Here are 9 crystals of space group Pm that contain tellurium. The columns show volume per atom and density. These are calculated values. The method is PET-OMat-S, and the program is UPET 0.3.1. The mean atomic mass is known from the formula alone. The calculations do not produce it.

<table>
<tr><th>crystal</th><th>volume per atom (Å³)</th><th>mean atomic mass (u)</th><th>density (g/cm³)</th></tr>
<tr><td>CdHgTeSe</td><td>33.45</td><td>129.89</td><td>6.448</td></tr>
<tr><td>Ge3PbTe4</td><td>30.44</td><td>116.94</td><td>6.379</td></tr>
<tr><td>Cd4TeSe2S</td><td>30.46</td><td>95.91</td><td>5.228</td></tr>
<tr><td>MgZnCd2Te3Se</td><td>32.33</td><td>97.03</td><td>4.984</td></tr>
<tr><td>Zn6Hg4Te5Se4S</td><td>28.94</td><td>109.03</td><td>6.255</td></tr>
<tr><td>Zn4TeSe2S</td><td>24.17</td><td>72.39</td><td>4.973</td></tr>
<tr><td>Hg4TeSe2S</td><td>31.33</td><td>140.00</td><td>7.420</td></tr>
<tr><td>GeSnTe2</td><td>31.34</td><td>111.63</td><td>5.914</td></tr>
<tr><td>Al3Ga2InTe4S4</td><td>26.16</td><td>69.56</td><td>4.416</td></tr>
</table>

Among these crystals, Hg4TeSe2S has the highest density. Al3Ga2InTe4S4 has the lowest one. The density and the mean atomic mass tend to rise together. A higher density usually comes with a higher mean atomic mass. Some crystals may not follow. An exception is Cd4TeSe2S compared with MgZnCd2Te3Se. Its density is higher: 5.228 g/cm³ versus 4.984 g/cm³. Its mean atomic mass is lower: 95.91 u versus 97.03 u. MgZnCd2Te3Se has the heavier atoms. Yet it is the less dense of the two. The reason is volume. Each atom of MgZnCd2Te3Se takes up 32.33 Å³, against 30.46 Å³ for Cd4TeSe2S. Density is mean atomic mass over volume per atom. The extra volume more than makes up for the extra mass. Consider Zn4TeSe2S 4.973 g/cm³, Cd4TeSe2S 5.228 g/cm³, Hg4TeSe2S 7.420 g/cm³. One element is replaced by the next in its group. The density goes up each time.